Here we look at 16 crystals that contain oxygen. For each one, the degree of spin polarisation near the Fermi level, density of states near the Fermi level, volume per atom and maximum atomic spin moment were calculated with r2SCAN+rVV10, using VASP 6.6.1.

```
crystal	degree of spin polarisation (%)	DOS within 0.2 eV of the Fermi level (states/eV per atom)	volume per atom (Å³)	max. spin moment of an atom (μB)
NbFePb2O6 (P4/mmm)	60.6	0.12	12.735	4.067
Ba2NbFeO6 (P4/mmm)	52.9	0.14	13.314	4.001
Sr2HfRuO6 (P4/mmm)	100.0	0.16	12.912	1.464
BaRuO3 (cubic perovskite)	50.8	0.25	13.048	1.648
Ga2Fe2O5 (P-3m1)	86.5	0.26	10.862	3.738
SrFeO2 (P4/mmm)	62.6	0.29	13.453	3.383
NbVO4 (I-4m2)	84.1	0.29	12.279	1.784
VAlO3 (cubic perovskite)	100.0	0.43	9.221	2.178
VO2 (rutile)	100.0	0.45	9.698	1.113
V2O3 (R-3c)	100.0	0.52	9.981	1.900
CuO2 (Fmmm)	96.4	0.56	11.918	0.387
RuBiO3 (cubic perovskite)	71.8	0.58	12.274	0.871
FeO (rock salt)	99.9	0.60	9.627	3.677
VO2 (fluorite)	100.0	0.60	8.715	1.170
TiTaO4 (R-3m)	99.8	0.70	9.924	0.897
CoO (rock salt)	99.2	1.80	9.245	2.689
```

Of the crystals in the table, CoO has the highest density of states near the Fermi level, at 1.80 states/eV per atom, and NbFePb2O6 has the lowest, at 0.12 states/eV per atom. Broadly speaking, where the volume per atom is larger, the density of states near the Fermi level is lower.

Compare SrFeO2 with NbFePb2O6. Although SrFeO2 has the larger volume per atom of the two (13.453 Å³ and 12.735 Å³), its density of states near the Fermi level of 0.29 states/eV per atom is higher than the 0.12 states/eV per atom of NbFePb2O6. We see this again for RuBiO3 and VAlO3. Here RuBiO3 has the larger volume per atom, 12.274 Å³ compared with 9.221 Å³ for VAlO3. Even so, its density of states near the Fermi level is higher, at 0.58 states/eV per atom as opposed to 0.43 states/eV per atom.

It is worth remembering that not all of these crystals need to be makeable, and calculations of this kind cannot tell us which are. Some exist only on paper.